This memo covers 20 point defects in crystals that contain indium. For each, defect formation energy and density of states near the Fermi level were calculated with r2SCAN, using VASP.

```
crystal      crystal structure                                                       defect  defect formation energy (eV)  DOS within 0.4 eV of the Fermi level (states/eV per atom)
Ga4In2Sb5As                 Pm                   Ga vacancy (site 3 of 4), cell of 23 atoms                           2.0                                                        0.1
Al3In3P2N4                P3m1    In-on-Al antisite (next to 3 N and 1 P), cell of 36 atoms                           0.8                                                        0.1
InC                  rock salt                                  C vacancy, cell of 31 atoms                          -0.7                                                        0.5
Ca2In8Ag                P4/mmm                   In vacancy (site 1 of 3), cell of 32 atoms                           0.6                                                        0.4
LiIn                 CsCl type                          In-on-Li antisite, cell of 32 atoms                           0.4                                                        0.3
In3Cu8Ag                   R3m  In vacancy (next to 1 Ag, 12 Cu and 3 In), cell of 35 atoms                           1.0                                                        0.3
In2TeSe                   R-3m                          Se-on-In antisite, cell of 28 atoms                           1.0                                                        0.4
Li3In                   I4/mmm                                 In vacancy, cell of 31 atoms                           0.3                                                        0.4
GaInTe2                   R-3m                          Ga-on-Te antisite, cell of 28 atoms                           0.8                                                        0.3
YIn5Co                  P4/mmm                           In-on-Y antisite, cell of 28 atoms                           3.4                                                        0.4
Y3Sc2InP6                 P3m1                    Y vacancy (site 3 of 3), cell of 47 atoms                           6.6                                                        0.3
In2Ag3Au3                 Pmm2  Ag-on-Au antisite (next to 6 Ag and 6 Au), cell of 32 atoms                           0.0                                                        0.3
Al3InC3                  P-6m2                            Li interstitial, cell of 29 atoms                          -0.7                                                        0.2
InAuO2                    R-3m                          In-on-Au antisite, cell of 28 atoms                          -1.0                                                        0.1
Ga3InSb2As2               Pmm2         Sb vacancy (next to 2 Ga and 2 In), cell of 31 atoms                           2.1                                                        0.1
In4As2PN                   R3m                                  P vacancy, cell of 31 atoms                           2.2                                                        0.1
Ga4In2Sb3P3               Pmm2            Ga-on-Sb antisite (site 2 of 2), cell of 24 atoms                           1.0                                                        0.2
GaIn3Sb4                   R3m                   In vacancy (site 1 of 3), cell of 31 atoms                           2.7                                                        0.3
Sc3InO                   Pm-3m                                  O vacancy, cell of 34 atoms                           6.9                                                        0.8
InTe                 rock salt                                 In vacancy, cell of 31 atoms                           0.4                                                        0.4
```

The defect formation energy ranges from -1.0 eV for the In-on-Au antisite in InAuO2 to 6.9 eV for the O vacancy in Sc3InO. Knowing the density of states near the Fermi level of a crystal in this table does not help predict its defect formation energy.